Volume per atom and lattice parameter b of crystals of space group P2/m that contain selenium

The table lists the volume per atom and lattice parameter b of 8 crystals of space group P2/m that contain selenium, calculated with PET-MAD-S 1.6 in UPET 0.3.1.

| crystal | volume per atom (Å³) | b (Å) |
|---|---|---|
| GaInTeSe | 25.567 | 4.1674 |
| Cd3SeS2 | 21.102 | 3.9073 |
| Sn4Te2SeS | 29.169 | 4.3609 |
| Pb2SeS | 28.134 | 4.2995 |
| Ta2NbWSe8 | 22.147 | 3.4535 |
| KSc2AgSe4 | 24.233 | 3.9103 |
| MgInSe2I | 29.016 | 3.9306 |
| Pb6Te5Se | 34.221 | 4.5950 |

The largest volume per atom in the table belongs to Pb6Te5Se, 34.221 Å³, the smallest to Cd3SeS2, 21.102 Å³. A larger volume per atom tends to go with a larger lattice parameter b. Ta2NbWSe8 and Cd3SeS2 run against this: Ta2NbWSe8 has the larger volume per atom (22.147 Å³ against 21.102 Å³), yet its lattice parameter b is smaller (3.4535 Å against 3.9073 Å). The mean volume per atom is 29.652 Å³ among the 3 crystals that contain tellurium and 24.926 Å³ among the rest.